Computed density, volume per atom and formation energy, crystals that contain titanium

Scope: 7 crystals that contain titanium. Quantities: density, volume per atom and formation energy. Method: r2SCAN, run in GPAW.

| crystal | density (g/cm³) | volume per atom (Å³) | formation energy (eV/atom) |
|---|---|---|---|
| TiAl3 (I4/mmm) | 3.42 | 15.66 | −0.44 |
| TiSi (Cmmm) | 4.37 | 14.44 | −0.53 |
| Ti3Nb3C4 (P-3m1) | 6.10 | 12.81 | −0.66 |
| TiRuO3 (R3c) | 6.39 | 10.24 | −2.21 |
| HfTi3C4 (Pmmm) | 6.77 | 11.34 | −0.17 |
| TiNb2N3 (P4/mmm) | 7.38 | 10.34 | −1.38 |
| HfTiCN (P4/mmm) | 9.41 | 11.13 | −1.52 |

Crystals with a higher formation energy mostly have a larger volume per atom as well. Compare HfTi3C4 and TiSi. The formation energy is −0.17 eV/atom for HfTi3C4 and −0.53 eV/atom for TiSi, and the volume per atom is 11.34 Å³ for HfTi3C4 and 14.44 Å³ for TiSi. The crystal with the higher formation energy thus has the smaller volume per atom, against the tendency. The extremes of formation energy are −0.17 eV/atom for HfTi3C4 and −2.21 eV/atom for TiRuO3.